For 14 crystals that contain hydrogen I have computed the Fermi velocity and density of states near the Fermi level with PBEsol, using FLEUR. The results are collected in the table below. Unlike the other columns, the mean atomic mass requires no calculation of the kind described here, since it is fixed by the formula.

| crystal | structure | mean Fermi velocity (×10⁵ m/s) | DOS within 0.2 eV of the Fermi level (states/eV per atom) | mean atomic mass (u) |
|---|---|---|---|---|
| LuH2 | fluorite | 7.201 | 0.192 | 59.00 |
| Pb2HN | R-3m | 8.123 | 0.238 | 107.35 |
| Cd2AsH | P4/mmm | 7.858 | 0.249 | 75.19 |
| Zn2AsH | P4/mmm | 8.927 | 0.264 | 51.67 |
| LaH2 | fluorite | 5.084 | 0.317 | 46.98 |
| NbH2 | fluorite | 5.535 | 0.321 | 31.64 |
| Hf2HC | R-3m | 4.399 | 0.483 | 92.50 |
| Zr2HC | R-3m | 4.291 | 0.489 | 48.87 |
| Ti2HC | R-3m | 3.379 | 0.559 | 27.19 |
| TiH2 | fluorite | 1.947 | 0.561 | 16.63 |
| TaVH | Cm | 4.465 | 0.620 | 77.63 |
| V2H | C2/m | 3.478 | 0.704 | 34.30 |
| VH | rock salt | 3.113 | 0.771 | 25.98 |
| YZrHCl | R3m | 1.526 | 1.099 | 54.15 |

On the whole, crystals with a higher density of states near the Fermi level have a lower Fermi velocity, although there are exceptions. Consider Zn2AsH and LuH2. The density of states near the Fermi level is 0.264 states/eV per atom for Zn2AsH and 0.192 states/eV per atom for LuH2, so Zn2AsH has the higher density of states near the Fermi level. Its Fermi velocity, however, is higher: 8.927 ×10⁵ m/s, as against 7.201 ×10⁵ m/s. The density of states near the Fermi level ranges from 0.192 states/eV per atom for LuH2 to 1.099 states/eV per atom for YZrHCl. The series Ti2HC 0.559 states/eV per atom, Zr2HC 0.489 states/eV per atom, Hf2HC 0.483 states/eV per atom differs in a single element, taken from successive rows of one group, and the density of states near the Fermi level drops steadily along it. I have separated the 3 crystals that contain vanadium from the rest. Their mean density of states near the Fermi level is 0.698 states/eV per atom, against 0.434 states/eV per atom for the others.